**Computed band gaps of crystals of space group P4/nmm that contain oxygen**

For 10 crystals of space group P4/nmm that contain oxygen, band gaps were calculated with r2SCAN in VASP 6.6.1. The table sums up what came out. The crystal structures had been relaxed beforehand with PBE+D3(BJ). Mean atomic mass is listed for reference only. It comes from the formula, not from the calculations.

| crystal | mean atomic mass (u) | band gap (eV) |
|---|---|---|
| ZnO | 40.69 | 0.0 |
| MoSO | 48.00 | 0.0 |
| SnSO | 55.59 | 0.0 |
| CdO | 64.20 | 0.0 |
| YIO | 77.27 | 3.9 |
| LaBiS2O | 85.60 | 1.1 |
| BiClO | 86.81 | 3.1 |
| NdIO | 95.71 | 1.6 |
| BiBrO | 101.63 | 2.5 |
| LuIO | 105.96 | 3.6 |

If we split the table, the 3 crystals that contain iodine come to 3.0 eV on average for band gap, and the remaining ones to 1.0 eV. Sorting by band gap mostly sorts by mean atomic mass as well: crystals with a larger band gap generally show a higher mean atomic mass. YIO goes against this: its band gap is larger than that of NdIO (3.9 eV against 1.6 eV), yet its mean atomic mass is lower (77.27 u against 95.71 u).